## Degree of spin polarisation near the Fermi level, volume per atom, net spin moment per atom and density of crystals of space group P6/mmm

For 6 crystals of space group P6/mmm, degree of spin polarisation near the Fermi level, volume per atom, net spin moment per atom and density were computed at the PBEsol level with the unnamed plane-wave code, as listed below.

```
crystal	degree of spin polarisation (%)	volume per atom (Å³)	net moment per atom (μB)	density (g/cm³)
LaCo5	80	13.8	1.138	8.690
TbYAl4	73	20.4	1.004	4.819
ThCo5	69	13.5	1.013	10.784
FeSn	22	17.1	0.843	8.473
GdFe5	3	13.5	2.639	8.922
GdCu5	3	14.4	1.204	9.128
```

- The density ranges from 4.819 g/cm³ for TbYAl4 to 10.784 g/cm³ for ThCo5.
- As a rule, the entries with larger volumes per atom show lower densities.
- Counterexample: GdCu5, volume per atom 14.4 Å³, density 9.128 g/cm³, against LaCo5, volume per atom 13.8 Å³, density 8.690 g/cm³. The volume per atom is larger for GdCu5, the density higher.
- GdCu5 has the larger volume per atom but is still the denser of the two. The reason is its mean atomic mass: 79.16 u against 72.26 u for LaCo5. Density is mean atomic mass over volume per atom, so the heavier atoms outweigh the extra room.